Crystals that contain cadmium: bulk modulus and elastic constant C33

Listed are 16 crystals that contain cadmium with their bulk modulus and elastic constant C33, as calculated with PBEsol in VASP.

```json
[
  {"crystal": "MgCdTe2", "structure": "I-42d", "bulk modulus (GPa)": 38.75, "C33 (GPa)": 49.4},
  {"crystal": "HgCdTe2", "structure": "P6_3mc", "bulk modulus (GPa)": 41.45, "C33 (GPa)": 68.7},
  {"crystal": "BaCd2Sb2", "structure": "P-3m1", "bulk modulus (GPa)": 41.46, "C33 (GPa)": 63.1},
  {"crystal": "Cd5HgTe4Se2", "structure": "P3m1", "bulk modulus (GPa)": 43.99, "C33 (GPa)": 72.2},
  {"crystal": "CdHg2Te2Se", "structure": "P3m1", "bulk modulus (GPa)": 44.01, "C33 (GPa)": 71.5},
  {"crystal": "CdHgTeSe", "structure": "P3m1", "bulk modulus (GPa)": 45.77, "C33 (GPa)": 77.0},
  {"crystal": "Cd2TeS", "structure": "I-42d", "bulk modulus (GPa)": 50.48, "C33 (GPa)": 62.4},
  {"crystal": "Cd2HgSe3", "structure": "I-4m2", "bulk modulus (GPa)": 52.08, "C33 (GPa)": 62.8},
  {"crystal": "Cd6TeSe3S2", "structure": "P31m", "bulk modulus (GPa)": 53.04, "C33 (GPa)": 84.5},
  {"crystal": "In2CdSnAs4", "structure": "I-42m", "bulk modulus (GPa)": 55.24, "C33 (GPa)": 76.3},
  {"crystal": "Zn2CdHgSe4", "structure": "P3m1", "bulk modulus (GPa)": 56.24, "C33 (GPa)": 106.7},
  {"crystal": "Cd2AsH", "structure": "P4/mmm", "bulk modulus (GPa)": 69.71, "C33 (GPa)": 99.5},
  {"crystal": "CdCu2SiSe4", "structure": "I-42m", "bulk modulus (GPa)": 69.74, "C33 (GPa)": 84.9},
  {"crystal": "Ti2Cd", "structure": "I4/mmm", "bulk modulus (GPa)": 103.84, "C33 (GPa)": 144.1},
  {"crystal": "CdPbO3", "structure": "R-3", "bulk modulus (GPa)": 124.59, "C33 (GPa)": 139.2},
  {"crystal": "CdGeO3", "structure": "R-3c", "bulk modulus (GPa)": 198.17, "C33 (GPa)": 317.4}
]
```

Elastic constant C33 and bulk modulus tend to rise together, a higher elastic constant C33 mostly going with a higher bulk modulus. The tendency does not hold for Cd5HgTe4Se2 and Cd2HgSe3: the elastic constant C33 of Cd5HgTe4Se2 is higher (72.2 GPa against 62.8 GPa), while its bulk modulus is lower (43.99 GPa against 52.08 GPa). The mean bulk modulus is 45.36 GPa for the 7 crystals that contain tellurium and 85.67 GPa for the remainder. Among these crystals the bulk modulus is highest for CdGeO3 (198.17 GPa) and lowest for MgCdTe2 (38.75 GPa).